Computed electron affinity and band gap of films with (10-10) faces

This page collects calculated values of electron affinity and band gap for 11 films with (10-10) faces. All calculations were carried out in CP2K with PBE.

\begin{tabular}{lrrrr}
\hline
crystal & crystal structure & film & electron affinity (eV) & band gap (eV) \\
\hline
SiC(10-10) & wurtzite & 13.4 Å, H-capped & 2.22 & 2.70 \\
K2TiF6(10-10) & P-3m1 & 15.1 Å & 2.68 & 4.69 \\
Li3YBi2(10-10) & P-3m1 & 8.1 Å & 3.35 & 0.27 \\
Sc2InN3(10-10) & – & 11 Å, N at the surface & 3.41 & 0.33 \\
Pb6SeS5(10-10) & P-3m1 & 3.7 Å & 3.60 & 0.89 \\
Ge(10-10) & R-3 & 6.5 Å, H-capped & 4.04 & 0.83 \\
ZnSe(10-10) & wurtzite & 10.5 Å & 4.06 & 1.65 \\
ZnS(10-10) & P6\_3mc & 11.1 Å & 4.22 & 0.88 \\
ZnHgSe2(10-10) & P6\_3mc & 3.7 Å & 4.25 & 1.19 \\
AlGa2In3N6(10-10) & P31m & 10.1 Å & 4.58 & 0.85 \\
ZnO(10-10) & – & 11 Å, Zn at the surface & 4.93 & 0.93 \\
\hline
\end{tabular}

The band gap and the electron affinity appear to be unrelated for the crystals considered here. Splitting the table by whether the crystals contain zinc gives mean electron affinities of 4.37 eV for those 4 and 3.41 eV for the rest. Of all entries, ZnO(10-10) shows the largest electron affinity (4.93 eV). At the other end stands SiC(10-10), with 2.22 eV.